Calculated elastic constant C33 and volume per atom for crystals that contain copper

The following table gives calculated elastic constant C33 and volume per atom for 8 crystals that contain copper. The calculations used SevenNet-0 and were carried out with SevenNet.

| crystal | C33 (GPa) | volume per atom (Å³) |
|---|---|---|
| MgCuO2 (R-3m) | 258.23 | 9.70 |
| Co5Cu (P-6m2) | 329.04 | 11.00 |
| NiCu2Ag (P4/mmm) | 147.76 | 13.12 |
| HfCu2Si2 (I4/mmm) | 228.37 | 14.24 |
| Ti3Cu2 (I4/mmm) | 202.44 | 15.12 |
| TiTaCu2 (P-6m2) | 179.13 | 15.28 |
| Cu2ICl (P3m1) | 79.94 | 23.71 |
| Ba2CuSe3 (P-6) | 54.04 | 39.83 |

Values of the elastic constant C33 lie between 54.04 GPa, for Ba2CuSe3, and 329.04 GPa, for Co5Cu. A larger volume per atom goes, for most of the crystals, with a lower elastic constant C33. Ti3Cu2 and NiCu2Ag run against the tendency: with a volume per atom of 15.12 Å³ against 13.12 Å³, Ti3Cu2 has the larger volume per atom, whereas its elastic constant C33, 202.44 GPa against 147.76 GPa, is higher.